## Point defects in crystals that contain sodium: defect formation energy and maximum shift of a host atom

Calculations with MACE-MPA-0 in MACE gave the defect formation energy and maximum shift of a host atom of 9 point defects in crystals that contain sodium shown in the table.

<table>
<tr><th>crystal</th><th>crystal structure</th><th>defect</th><th>defect formation energy (eV)</th><th>max. shift of a host atom (Å)</th></tr>
<tr><td>NaCu4S4</td><td>P-3m1</td><td>Na vacancy, cell of 35 atoms</td><td>1.790</td><td>0.062</td></tr>
<tr><td>NaBiSeS</td><td>R3m</td><td>Bi-on-Se antisite, cell of 28 atoms</td><td>1.965</td><td>0.211</td></tr>
<tr><td>Na3BN2</td><td>P2_1/c</td><td>Na vacancy (11-fold site), cell of 23 atoms</td><td>0.477</td><td>0.247</td></tr>
<tr><td>NaLiNb2O6</td><td>R3</td><td>Na interstitial, cell of 41 atoms</td><td>−0.367</td><td>0.493</td></tr>
<tr><td>NaInO2</td><td>R-3m</td><td>O interstitial, +2.4% biaxial strain in the (0001) plane, cell of 29 atoms</td><td>0.971</td><td>0.590</td></tr>
<tr><td>Na3AlGeSe</td><td>Ima2</td><td>Al vacancy, cell of 23 atoms</td><td>0.554</td><td>0.991</td></tr>
<tr><td>NaBi</td><td>P4/mmm</td><td>Bi interstitial, cell of 33 atoms</td><td>1.689</td><td>1.106</td></tr>
<tr><td>Na6BiSb</td><td>P-6m2</td><td>O interstitial, cell of 25 atoms</td><td>−2.626</td><td>1.258</td></tr>
<tr><td>NaLaNi4Si2</td><td>P-6m2</td><td>La interstitial, cell of 33 atoms</td><td>−2.230</td><td>3.973</td></tr>
</table>

Of all entries, the La interstitial in NaLaNi4Si2 has the largest maximum shift of a host atom, at 3.973 Å, and the Na vacancy in NaCu4S4 the smallest, at 0.062 Å. Defect formation energy and maximum shift of a host atom tend to move in opposite directions across the table. The Bi interstitial in NaBi and the Na vacancy in Na3BN2 do not follow this tendency. The defect formation energy of the Bi interstitial in NaBi is higher (1.689 eV vs. 0.477 eV), yet its maximum shift of a host atom is larger than that of the Na vacancy in Na3BN2 (1.106 Å vs. 0.247 Å). All defects are neutral, and defect energies are given relative to the pure elements as the source and sink of atoms.